The table below listed the density of states near the Fermi level and work function of 12 films with (100) faces, all calculated with HSE06 in the unnamed code. The calculations started from structures that had been relaxed with PBEsol.

| crystal | crystal structure | film | DOS within 0.2 eV of the Fermi level (states/eV per atom) | work function (eV) |
|---|---|---|---|---|
| MgHf2In4(100) | – | 10 Å, Mg at the surface | 0.72 | 3.62 |
| Hf2In4Tl(100) | – | 10 Å, Tl at the surface | 0.57 | 3.79 |
| Hf2In5(100) | – | 10 Å, In at the surface | 0.56 | 3.81 |
| Hf2TaSi2(100) | – | 14 Å, Hf at the surface | 0.49 | 3.97 |
| Ca5Co6Pd4Si10(100) | – | 10 Å, Pd at the surface | 0.35 | 3.98 |
| CaCo2Si2(100) | I4/mmm | 9.6 Å | 0.33 | 4.04 |
| YCu2Si2(100) | – | 8 Å, Cu at the surface | 0.30 | 4.19 |
| Zn3Ru(100) | – | 7 Å, Zn at the surface | 0.46 | 4.22 |
| VRh8(100) | – | 8 Å, Rh at the surface | 0.77 | 4.27 |
| Ca5Zn4Co6Si10(100) | – | 10 Å, Zn at the surface | 0.38 | 4.30 |
| ZnGaCuIr(100) | – | 10 Å, Cu at the surface | 0.22 | 4.46 |
| VRh5Ir3(100) | – | 8 Å, Ir at the surface | 0.75 | 4.74 |

Comparing the columns for work function and density of states near the Fermi level revealed no clear tendency in either direction. Averaged over the 3 crystals that contain indium, the work function was 3.74 eV. The remaining crystals averaged 4.24 eV.